### Crystals of space group P3m1 that contain sulfur and their calculated band gaps

The following table gives calculated values of band gaps for 6 crystals of space group P3m1 that contain sulfur. The calculations were carried out in FLEUR at the WC level. As a preliminary step, the crystal structures had been relaxed with LDA, and these structures were then used unchanged. Unlike the other columns, the mean atomic mass was not calculated but derived from the formula of each crystal.

```
crystal,band gap (eV),mean atomic mass (u)
In2CS,0.0,68.4
Cd6Te2SeS3,0.0,92.1
CdPbS2,1.0,95.9
Ga2CS,1.1,45.9
Hg6Te2SeS3,0.0,136.2
Al2CS,1.6,24.5
```

On the whole, the band gap is smaller where the mean atomic mass is higher, even if not every pair of crystals follows this pattern. One pair that departs from this trend is CdPbS2 and In2CS. Although the mean atomic mass of CdPbS2 is higher (95.9 u compared with 68.4 u), its band gap of 1.0 eV is larger than the 0.0 eV found for In2CS. The band gap decreases steadily along Al2CS 1.6 eV, Ga2CS 1.1 eV, In2CS 0.0 eV, a series in which one element descends through its group while the rest of the formula is kept.